For 9 films that contain nitrogen, the table gives the minimum direct gap, electron affinity and ionisation energy as calculated with LDA in CP2K. All structures used here had first been relaxed with r2SCAN.

| crystal | crystal structure | film | minimum direct gap (eV) | electron affinity (eV) | ionisation energy (eV) |
|---|---|---|---|---|---|
| In3P2N(11-20) | P3m1 | 3.9 Å | 1.59 | 4.087 | 5.64 |
| Al2AsN(010) | Cm | 3.6 Å | 2.43 | 3.257 | 5.64 |
| YSc4N5(100) | I4/m | 14.4 Å | 0.59 | 3.644 | 3.83 |
| GaInAsN(11-20) | R3m | 5.4 Å | 0.44 | 4.680 | 4.86 |
| AlBN2(11-20) | P3m1 | 7.1 Å | 2.62 | 2.682 | 5.20 |
| ScAl2InN4(11-20) | P3m1 | 6.6 Å | 1.58 | 3.578 | 5.16 |
| MgCd2C3N6(010) | C2/m | 5.2 Å | 2.27 | 3.243 | 5.32 |
| KCSN(010) | Pbcm | 6.6 Å | 4.24 | 1.985 | 6.21 |
| AlB2N3(010) | Cc | 12.1 Å | 2.50 | 3.128 | 5.57 |

The minimum direct gap and the ionisation energy mostly rise together: crystals with a larger minimum direct gap usually show a higher ionisation energy. AlBN2(11-20) and In3P2N(11-20) go against this tendency: AlBN2(11-20) has the larger minimum direct gap of the two (2.62 eV against 1.59 eV), yet its ionisation energy, 5.20 eV, is lower than that of In3P2N(11-20), 5.64 eV. With 6.21 eV, KCSN(010) has the highest ionisation energy of all, while the ionisation energy of YSc4N5(100), 3.83 eV, is the lowest in the table.